Results for crystals that contain selenium: calculated minimum direct gap, volume per atom and effective electron mass

The table below lists the minimum direct gap, volume per atom and effective electron mass of 9 crystals that contain selenium, calculated with LDA in CP2K. It should be kept in mind that such calculations do not show whether every one of these crystals can be synthesised. Some are known only on paper.

| crystal | minimum direct gap (eV) | volume per atom (Å³) | electron mass (mₑ) |
|---|---|---|---|
| Zn2SeS (R3m) | 1.392 | 20.23 | 0.130 |
| MgPbTeSe (P3m1) | 1.310 | 33.35 | 0.356 |
| ZnPbSe2 (P3m1) | 1.157 | 28.01 | 0.323 |
| Ga4Te2SeS (Pm) | 0.565 | 25.82 | 0.280 |
| Zn6Te2SeS3 (Pmm2) | 1.075 | 21.90 | 0.116 |
| Pb2SeS (P3m1) | 0.849 | 31.66 | 0.233 |
| In4Se3S (Cm) | 0.329 | 27.41 | 0.070 |
| HgPb3Se4 (R3m) | 0.681 | 33.40 | 0.447 |
| K2Se (antifluorite) | 2.382 | 34.81 | 0.309 |

On the whole, a larger volume per atom is accompanied by a larger effective electron mass. One departure from the trend concerns In4Se3S and Zn2SeS. With 27.41 Å³ against 20.23 Å³, In4Se3S has the larger volume per atom, but its effective electron mass (0.070 mₑ) is smaller than that of Zn2SeS (0.130 mₑ). Of all entries, K2Se has the largest volume per atom and Zn2SeS the smallest volume per atom, at 34.81 Å³ and 20.23 Å³ respectively.